For 13 germanium-doped crystals, this entry gives distance to the site's neighbours, density of states near the Fermi level and change in volume per atom as obtained from PBEsol calculations in the unnamed plane-wave code.

```json
[
  {"crystal": "AlGa4Bi5", "crystal structure": "Cm", "defect": "Ge-doped, cell of 30 atoms", "mean distance to neighbours (Å)": 2.7841, "DOS within 0.4 eV of the Fermi level (states/eV per atom)": 0.14, "change in volume (%)": 0.77},
  {"crystal": "TiTa2Si2", "crystal structure": "P4/mbm", "defect": "Ge-doped, cell of 30 atoms", "mean distance to neighbours (Å)": 2.6178, "DOS within 0.4 eV of the Fermi level (states/eV per atom)": 0.36, "change in volume (%)": 0.45},
  {"crystal": "Th4AsP3", "crystal structure": "Im-3m", "defect": "Ge-doped, cell of 32 atoms", "mean distance to neighbours (Å)": 3.0521, "DOS within 0.4 eV of the Fermi level (states/eV per atom)": 0.69, "change in volume (%)": 0.17},
  {"crystal": "Ta2GaC", "crystal structure": "P6_3/mmc", "defect": "Ge-doped, cell of 32 atoms", "mean distance to neighbours (Å)": 2.3797, "DOS within 0.4 eV of the Fermi level (states/eV per atom)": 0.40, "change in volume (%)": 3.61},
  {"crystal": "TiAlCu2", "crystal structure": "Heusler", "defect": "Ge-doped, cell of 32 atoms", "mean distance to neighbours (Å)": 2.6112, "DOS within 0.4 eV of the Fermi level (states/eV per atom)": 0.49, "change in volume (%)": -0.03},
  {"crystal": "Ti5Sn3", "crystal structure": "P6_3/mcm", "defect": "Ge-doped, cell of 32 atoms", "mean distance to neighbours (Å)": 2.8004, "DOS within 0.4 eV of the Fermi level (states/eV per atom)": 0.90, "change in volume (%)": -1.21},
  {"crystal": "Fe8Co3Ni", "crystal structure": "Pm-3m", "defect": "Ge-doped, cell of 24 atoms", "mean distance to neighbours (Å)": 2.3667, "DOS within 0.4 eV of the Fermi level (states/eV per atom)": 0.89, "change in volume (%)": 0.25},
  {"crystal": "InTe", "crystal structure": "rock salt", "defect": "Ge-doped, cell of 32 atoms", "mean distance to neighbours (Å)": 3.0058, "DOS within 0.4 eV of the Fermi level (states/eV per atom)": 0.42, "change in volume (%)": -0.70},
  {"crystal": "TiC", "crystal structure": "rock salt", "defect": "Ge-doped, cell of 54 atoms", "mean distance to neighbours (Å)": 2.3410, "DOS within 0.4 eV of the Fermi level (states/eV per atom)": 0.18, "change in volume (%)": 2.29},
  {"crystal": "TiSi2", "crystal structure": "Fddd", "defect": "Ge-doped, cell of 36 atoms", "mean distance to neighbours (Å)": 2.6791, "DOS within 0.4 eV of the Fermi level (states/eV per atom)": 0.37, "change in volume (%)": 0.51},
  {"crystal": "TiNb2MoSi8", "crystal structure": "C222", "defect": "Ge-doped, cell of 24 atoms", "mean distance to neighbours (Å)": 2.8371, "DOS within 0.4 eV of the Fermi level (states/eV per atom)": 0.38, "change in volume (%)": 0.70},
  {"crystal": "TaC", "crystal structure": "rock salt", "defect": "Ge-doped, cell of 54 atoms", "mean distance to neighbours (Å)": 2.4287, "DOS within 0.4 eV of the Fermi level (states/eV per atom)": 0.31, "change in volume (%)": 2.08},
  {"crystal": "TiFe4Si3", "crystal structure": "P4/mmm", "defect": "Ge-doped, cell of 32 atoms", "mean distance to neighbours (Å)": 2.3988, "DOS within 0.4 eV of the Fermi level (states/eV per atom)": 0.42, "change in volume (%)": 0.76}
]
```

The density of states near the Fermi level ranges from 0.14 states/eV per atom for Ge-doped AlGa4Bi5 to 0.90 states/eV per atom for Ge-doped Ti5Sn3. In most cases, a crystal whose density of states near the Fermi level is higher has a smaller change in volume per atom. Ge-doped Ta2GaC runs against this tendency: its density of states near the Fermi level of 0.40 states/eV per atom is higher than that of Ge-doped AlGa4Bi5 (0.14 states/eV per atom), yet its change in volume per atom, 3.61 %, is larger than the 0.77 % of Ge-doped AlGa4Bi5.